# Films with (111) faces: calculated work function, surface energy and mean nearest-neighbour distance

All values of work function, surface energy and mean nearest-neighbour distance in the table refer to 11 films with (111) faces and were computed with SIESTA at the PBE level.

\begin{tabular}{lrrrrr}
\hline
crystal & crystal structure & film & work function (eV) & surface energy (J/m²) & mean nearest-neighbour distance (Å) \\
\hline
In(111) & bcc & 5.5 Å & 3.9 & 0.357 & 3.210 \\
Mg3Sc(111) & Cu3Au type & 10.3 Å & 3.1 & 0.947 & 3.094 \\
CdAu3(111) & Cu3Au type & 4.9 Å & 4.6 & 0.869 & 2.962 \\
Au(111) & fcc & 9.6 Å & 5.2 & 1.003 & 2.942 \\
Nb3Sn(111) & Cu3Au type & 9.6 Å & 4.2 & 1.654 & 2.875 \\
Al(111) & fcc & 7.0 Å & 3.8 & 0.854 & 2.843 \\
NiAu3(111) & Cu3Au type & 11.5 Å & 5.0 & 1.175 & 2.795 \\
PdPt3(111) & Cu3Au type & 6.9 Å & 5.5 & 1.729 & 2.774 \\
Ir(111) & fcc & 11.2 Å & 5.1 & 2.606 & 2.701 \\
Ru(111) & fcc & 8.7 Å & 4.7 & 2.569 & 2.612 \\
NiCu3(111) & Cu3Au type & 4.1 Å & 4.8 & 1.902 & 2.458 \\
\hline
\end{tabular}

The mean nearest-neighbour distance is largest for In(111) (3.210 Å) and smallest for NiCu3(111) (2.458 Å). In general, a higher surface energy goes along with a smaller mean nearest-neighbour distance in this set. This trend does not hold for every pair, however. Of Mg3Sc(111) and Al(111), Mg3Sc(111) has the higher surface energy (0.947 J/m² against 0.854 J/m²), yet its mean nearest-neighbour distance (3.094 Å) is larger than that of Al(111) (2.843 Å).